# A comparison of band gaps for crystals of space group Imm2

Using PBE in FLEUR MaX-R8.1, the band gaps were calculated for 7 crystals of space group Imm2, and these values make up the table below. While the other values come from the calculations, the mean atomic mass is fixed by the formula of each crystal. In general, PBE underestimates band gaps relative to measured values.

| crystal | band gap (eV) | mean atomic mass (u) |
|---|---|---|
| YSc2In2N5 | 1.3 | 47.85 |
| Al2GaAs3 | 1.2 | 58.08 |
| Sc3AlGaN5 | 0.9 | 30.16 |
| CaZn2TeS2 | 0.7 | 60.43 |
| Cu2Te | 0.0 | 84.90 |
| HfTa2Nb2C5 | 0.0 | 78.63 |
| VNiPd | 0.0 | 72.02 |

There is a tendency in the table for a higher mean atomic mass to go together with a smaller band gap, even if not every crystal fits it. YSc2In2N5 does not follow this trend, however: its mean atomic mass is higher than that of Sc3AlGaN5 (47.85 u against 30.16 u), yet its band gap, 1.3 eV, is larger than the 0.9 eV of Sc3AlGaN5.